Crystals of four elements and their calculated shear modulus, mean nearest-neighbour distance and elastic constant C12

The table below lists the shear modulus, mean nearest-neighbour distance and elastic constant C12 of 9 crystals of four elements, calculated with PET-OMat-S in UPET.

```
crystal      structure  shear modulus (GPa)  mean nearest-neighbour distance (Å)  C12 (GPa)
ZrCr2MoN4         P3m1                  152                                2.123         98
KLiSnN2          P-4m2                   21                                2.270         32
In2CdSiAs4       I-42m                   28                                2.505         40
Ga4InSb3P2         R3m                   30                                2.526         32
La2Zn2CoNi7      P-6m2                   53                                2.530         90
ZrTiIrMo         F-43m                   75                                2.786        126
RbNaNbSe2         P3m1                    8                                2.865         18
LiLu2ZnIn2       P-6m2                   29                                2.907         31
SnPb4TeSe4         R3m                   20                                3.091         22
```

The data suggest that the shear modulus is generally higher in crystals whose elastic constant C12 is higher. One departure from the trend involves KLiSnN2 and LiLu2ZnIn2: KLiSnN2 has the higher elastic constant C12 of the two (32 GPa versus 31 GPa) but the lower shear modulus (21 GPa versus 29 GPa). The shear modulus ranges from 8 GPa for RbNaNbSe2 to 152 GPa for ZrCr2MoN4.